**Volume per atom, density and formation energy of crystals that contain phosphorus**

Calculations with SevenNet-0 in SevenNet supply the volume per atom, density and formation energy of 10 crystals that contain phosphorus, which the following table sets side by side. The formula alone fixes the mean atomic mass, so this column is not a computed result.

| crystal | structure | mean atomic mass (u) | volume per atom (Å³) | density (g/cm³) | formation energy (eV/atom) |
|---|---|---|---|---|---|
| Ga3SbAsP | Imm2 | 73 | 24.37 | 5.0 | -0.276 |
| Ga7As6P | R3m | 69 | 23.32 | 4.9 | -0.355 |
| AlGa4PN4 | Imm2 | 39 | 13.27 | 4.9 | -0.379 |
| MnCoAs2P2 | P2/m | 54 | 14.42 | 6.3 | -0.412 |
| Ge3P4 | Fd-3m | 49 | 19.49 | 4.2 | 0.058 |
| ErScP2O8 | I-4m2 | 34 | 11.42 | 4.9 | -3.006 |
| Ga4InSb2P3 | Cm | 73 | 25.01 | 4.8 | -0.234 |
| Zn4Sn4Sb2AsP5 | P1 | 76 | 25.55 | 4.9 | -0.159 |
| Ga3InP4 | Amm2 | 56 | 22.21 | 4.2 | -0.350 |
| AlGa3AsP3 | R3m | 50 | 21.47 | 3.9 | -0.455 |

The highest formation energy belongs to Ge3P4 (0.058 eV/atom) and the lowest to ErScP2O8 (-3.006 eV/atom). Crystals with a larger volume per atom mostly have a higher formation energy as well. With a volume per atom of 24.37 Å³, Ga3SbAsP outranks Ge3P4 at 19.49 Å³. Its formation energy, however, comes out lower: -0.276 eV/atom for Ga3SbAsP against 0.058 eV/atom for Ge3P4.